## Films that contain cobalt, with calculated density of states near the Fermi level, net spin moment per atom and work function

Calculations with r2SCAN in the unnamed code gave the density of states near the Fermi level, net spin moment per atom and work function shown here. The table contains 16 films that contain cobalt. The structures used here come from an earlier relaxation with PBEsol.

```
crystal,crystal structure,film,DOS within 0.2 eV of the Fermi level (states/eV per atom),net moment per atom (μB),work function (eV)
Mn2Fe2Co(100),C2/m,17.2 Å,0.735,2.2,4.0
FeCo2(001),–,"8 Å, Fe at the surface",0.824,2.1,5.0
Fe3CoNiPd(010),Amm2,3.6 Å,0.732,2.0,4.5
FeCo5(11-20),P-6m2,6.1 Å,0.764,2.0,4.4
FeCoNi(11-20),P3m1,6.2 Å,0.849,1.8,4.2
FeCo3Ni3Pd2(11-20),–,"8 Å, Fe at the surface",0.881,1.3,4.0
Co4Pd3(100),C2/m,15.6 Å,0.816,1.2,4.5
Co3B(100),Pnma,7.6 Å,0.767,1.1,4.5
CoNiPd(11-20),–,"8 Å, Pd at the surface",0.810,1.0,4.4
CoAg(11-20),WC type,8.0 Å,0.675,0.9,4.2
CoCu(11-20),WC type,7.4 Å,0.509,0.9,4.5
CoNiCu(100),I4mm,6.2 Å,0.798,0.9,4.4
AlCo2(11-20),P-3m1,7.9 Å,0.496,0.9,4.9
CoCuAg(11-20),P3m1,4.0 Å,0.451,0.7,4.3
CoCu2Ag(11-20),P3m1,6.5 Å,0.464,0.5,4.4
ThCo2Si2(100),I4/mmm,4.0 Å,0.416,0.0,4.1
```

- The density of states near the Fermi level mostly rises with the net spin moment per atom. Crystals with a larger net spin moment per atom usually show a higher density of states near the Fermi level.
- Mn2Fe2Co(100) and FeCo3Ni3Pd2(11-20) form an exception. The net spin moment per atom of Mn2Fe2Co(100) is 2.2 μB, against 1.3 μB for FeCo3Ni3Pd2(11-20). The density of states near the Fermi level of Mn2Fe2Co(100) is 0.735 states/eV per atom, which is lower than the 0.881 states/eV per atom of FeCo3Ni3Pd2(11-20).
- Likewise, Fe3CoNiPd(010) runs against the tendency when compared with CoNiPd(11-20). Its net spin moment per atom of 2.0 μB is larger than the 1.0 μB of CoNiPd(11-20). Its density of states near the Fermi level of 0.732 states/eV per atom is lower than the 0.810 states/eV per atom of CoNiPd(11-20).
- Split the table by whether the crystals contain iron. The 6 that do have a mean net spin moment per atom of 1.9 μB. The others average 0.8 μB.
- Among these crystals, the net spin moment per atom is largest for Mn2Fe2Co(100) (2.2 μB). It is smallest for ThCo2Si2(100) (0.0 μB).